The values in this table are Fermi velocity, elastic constant C44 and elastic constant C12 for 8 crystals of the CsCl type, calculated in SIESTA at the RPBE level.

| crystal | mean Fermi velocity (×10⁵ m/s) | C44 (GPa) | C12 (GPa) |
|---|---|---|---|
| AlCo | 2.992 | 139 | 121 |
| FePt | 3.035 | 68 | 209 |
| ScCd | 3.352 | 57 | 54 |
| AlIr | 3.811 | 131 | 191 |
| FeCo | 3.877 | 118 | 127 |
| ScAg | 4.216 | 47 | 64 |
| ScAl | 4.603 | 85 | 66 |
| AlRu | 5.331 | 124 | 138 |

The highest Fermi velocity in the table belongs to AlRu (5.331 ×10⁵ m/s), and the lowest to AlCo (2.992 ×10⁵ m/s). I could not see any consistent connection between the Fermi velocities and the elastic constants C44 in this set.